I calculated the elastic constant C44 and shear modulus of 8 crystals that contain selenium with PET-MAD-S 1.6+D3(BJ). The program used was UPET. The results are collected in the table.

| crystal | structure | C44 (GPa) | shear modulus (GPa) |
|---|---|---|---|
| Ge2SeS3 | P3m1 | 9 | 21.6 |
| Mg3Te2Se | I-4m2 | 21 | 14.8 |
| TiSnSe4 | P3m1 | 7 | 19.5 |
| AlPSe2S2 | P-4 | 11 | 10.1 |
| SiSe2 | I-42d | 35 | 19.3 |
| Al2AsPSe4S4 | P-4 | 10 | 8.8 |
| AlCd2AgSe4 | I-42m | 23 | 16.1 |
| ZrSn3Se4S4 | P3m1 | 11 | 22.9 |

There is no obvious pattern linking the elastic constant C44 to the shear modulus in these data. The 3 crystals that contain aluminium have a mean shear modulus of 11.7 GPa. The other crystals have a mean shear modulus of 19.6 GPa. The highest shear modulus in the table belongs to ZrSn3Se4S4 (22.9 GPa). The lowest shear modulus belongs to Al2AsPSe4S4 (8.8 GPa).